# Comparing crystals of space group C2/c that contain fluorine by mean nearest-neighbour distance, density and formation energy

Here are 7 crystals of space group C2/c that contain fluorine with their mean nearest-neighbour distance, density and formation energy. Every value comes from a PBEsol calculation run in the unnamed plane-wave code. Whether all of these crystals can be made remains an open question that calculations of this kind do not answer, and some exist only on paper.

| crystal | mean nearest-neighbour distance (Å) | density (g/cm³) | formation energy (eV/atom) |
|---|---|---|---|
| Ag2AsO3F | 1.884 | 6.06 | -0.8756 |
| FeTeO4F | 1.874 | 4.46 | -1.0657 |
| Rb2KF3 | 2.716 | 3.53 | -2.6769 |
| FeSO4F | 1.615 | 3.36 | -1.5033 |
| Mo2F5 | 2.049 | 4.37 | -1.7381 |
| Na3ClF2 | 2.334 | 2.48 | -2.3489 |
| Cr2F5 | 1.914 | 3.74 | -2.3961 |

Here mean nearest-neighbour distance and formation energy pull in opposite directions. Where the mean nearest-neighbour distance is larger, the formation energy is usually lower. The trend does not hold for Ag2AsO3F and FeSO4F. With 1.884 Å against 1.615 Å, Ag2AsO3F is the one whose mean nearest-neighbour distance is larger, but its formation energy is higher (-0.8756 eV/atom against -1.5033 eV/atom).